Films with (001) faces and their work function and density of states near the Fermi level

The table below lists 8 films with (001) faces with their work function and density of states near the Fermi level. All values were calculated with PBE in CP2K. We did not relax the structures with the same method. They had already been relaxed with PBEsol.

| crystal | crystal structure | film | work function (eV) | DOS within 0.2 eV of the Fermi level (states/eV per atom) |
|---|---|---|---|---|
| Hf2TiC3(001) | Immm | 9.6 Å | 3.214 | 0.3 |
| Zr2HfN3(001) | I4/mmm | 20.4 Å | 2.073 | 0.3 |
| TaB(001) | Cmcm | 6.3 Å | 3.646 | 0.4 |
| MgPb(001) | Pmma | 10.7 Å | 3.916 | 0.4 |
| ZrN(001) | rock salt | 9.1 Å | 2.141 | 0.4 |
| In3Sn2(001) | – | 11 Å, Sn at the surface | 4.086 | 0.5 |
| Ni3Sn4(001) | C2/m | 10.0 Å | 4.393 | 0.6 |
| TiSi(001) | Pnma | 9.9 Å | 4.144 | 0.8 |

Ni3Sn4(001) comes out on top in work function, at 4.393 eV, while Zr2HfN3(001) sits at the bottom with 2.073 eV. On the whole, a higher density of states near the Fermi level goes with a larger work function in this table. Expect some exceptions. The tendency does not hold for ZrN(001) and Hf2TiC3(001). The density of states near the Fermi level of ZrN(001) is 0.4 states/eV per atom and that of Hf2TiC3(001) is 0.3 states/eV per atom, but the work function of ZrN(001) (2.141 eV) is smaller than that of Hf2TiC3(001) (3.214 eV).